### Calculated ionisation energy, band gap and electron affinity of films with (11-20) faces that contain phosphorus

This table gives the ionisation energy, band gap and electron affinity of 11 films with (11-20) faces that contain phosphorus. The values come from r2SCAN calculations run in VASP. The structures used here come from an earlier relaxation with PBEsol.

```
crystal            crystal structure    film  ionisation energy (eV)  band gap (eV)  electron affinity (eV)
InBAsP(11-20)                   P3m1   7.4 Å                   5.032          0.951                   4.080
B2PN(11-20)                     P3m1  10.1 Å                   4.630          0.666                   3.963
AlInP2(11-20)                    R3m  10.0 Å                   5.695          1.355                   4.339
Al2Ga3P5(11-20)                  R3m   3.9 Å                   5.983          2.268                   3.716
B3PN2(11-20)                    P3m1   6.9 Å                   4.980          0.544                   4.436
Al4InP5(11-20)                   R3m   7.8 Å                   5.912          1.666                   4.246
K4HgP2(11-20)                   R-3m  11.2 Å                   2.728          0.940                   1.788
Ga4InP5(11-20)                   R3m   7.8 Å                   5.570          1.497                   4.073
AlGa3As2P2(11-20)                R3m   5.9 Å                   5.510          0.526                   4.984
GaInSbP(11-20)                  P3m1   8.4 Å                   5.016          1.155                   3.861
In2PN(11-20)                     R3m   3.8 Å                   5.606          1.782                   3.824
```

Among these crystals, the band gap is largest for Al2Ga3P5(11-20) (2.268 eV). It is smallest for AlGa3As2P2(11-20) (0.526 eV). The ionisation energy mostly rises with the band gap. Crystals with a larger band gap usually show a higher ionisation energy. K4HgP2(11-20) and AlGa3As2P2(11-20) form an exception. The band gap of K4HgP2(11-20) is 0.940 eV, against 0.526 eV for AlGa3As2P2(11-20). The ionisation energy of K4HgP2(11-20) is 2.728 eV, which is lower than the 5.510 eV of AlGa3As2P2(11-20). Split the table by whether the crystals contain boron. The 3 that do have a mean band gap of 0.720 eV. The others average 1.399 eV. The band gap is almost equal for InBAsP(11-20) (0.951 eV) and K4HgP2(11-20) (0.940 eV). The ionisation energy is 5.032 eV for InBAsP(11-20) and 2.728 eV for K4HgP2(11-20).